The Young's modulus and elastic constant C12 of 17 crystals of two elements were calculated with PET-OMAD-S by means of UPET. The values are reported in the table below.

| crystal | structure | Young's modulus (GPa) | C12 (GPa) |
|---|---|---|---|
| NbW2 | cubic Laves | 236 | 197.2 |
| TaW7 | Pm-3 | 320 | 168.7 |
| NbC | WC type | 292 | 150.0 |
| AlRu | NiAs type | 149 | 139.1 |
| ZnO | zinc blende | 106 | 129.8 |
| Re5As4 | I4/m | 145 | 127.0 |
| V2C | CdI2 type | 235 | 115.3 |
| NbRh | P4/mmm | 203 | 99.2 |
| NiCu | P4/mmm | 181 | 93.0 |
| In2Pd | antifluorite | 56 | 68.5 |
| MgAl2 | cubic Laves | 43 | 56.3 |
| BaSi2 | P6/mmm | 44 | 55.7 |
| Cd2Si | antifluorite | 42 | 54.6 |
| Si9C | I-4m2 | 146 | 48.4 |
| Si9Ge | I-4m2 | 124 | 36.7 |
| HgTe | P3_121 | 35 | 18.5 |
| RbN2 | I4/mmm | 24 | 15.9 |

A tendency is seen for the Young's modulus to increase with the elastic constant C12: crystals with a higher elastic constant C12 mostly show a higher Young's modulus. Comparison of ZnO with NiCu shows a departure from this pattern. The elastic constant C12 of ZnO is higher (129.8 GPa compared with 93.0 GPa), whereas its Young's modulus is lower (106 GPa compared with 181 GPa). Another deviation is observed for In2Pd and Si9C. Of the two, the higher elastic constant C12 belongs to In2Pd, at 68.5 GPa against 48.4 GPa, whereas the Young's modulus of In2Pd is lower, at 56 GPa against 146 GPa.